Crystals of space group R-3: calculated maximum zone-centre phonon frequency without LO shift and elastic constant C33

Calculations with SevenNet at the SevenNet-0 level yielded the maximum zone-centre phonon frequency without LO shift and elastic constant C33 reported below for 9 crystals of space group R-3.

| crystal | max. phonon at Γ, no LO shift (cm⁻¹) | C33 (GPa) |
|---|---|---|
| La3AlO6 | 546.8 | 127.7 |
| MgHfO3 | 626.2 | 211.6 |
| La2TiPbO6 | 611.9 | 135.5 |
| RbAuC2N2 | 2146.8 | 24.5 |
| La2ZrPbO6 | 608.4 | 118.3 |
| Li2TaNbO6 | 858.8 | 234.9 |
| La2HfPbO6 | 621.3 | 105.6 |
| Sr2TaBiO6 | 727.4 | 170.2 |
| La2PtSnO6 | 492.6 | 119.7 |

No systematic connection between the maximum zone-centre phonon frequency without LO shift and the elastic constant C33 is apparent in these data. Among the crystals in the table, RbAuC2N2 has the highest maximum zone-centre phonon frequency without LO shift (2146.8 cm⁻¹), whereas La2PtSnO6 has the lowest (492.6 cm⁻¹). The maximum zone-centre phonon frequency without LO shift of MgHfO3 (626.2 cm⁻¹) is close to that of La2HfPbO6 (621.3 cm⁻¹), yet the two differ markedly in elastic constant C33, with 211.6 GPa against 105.6 GPa.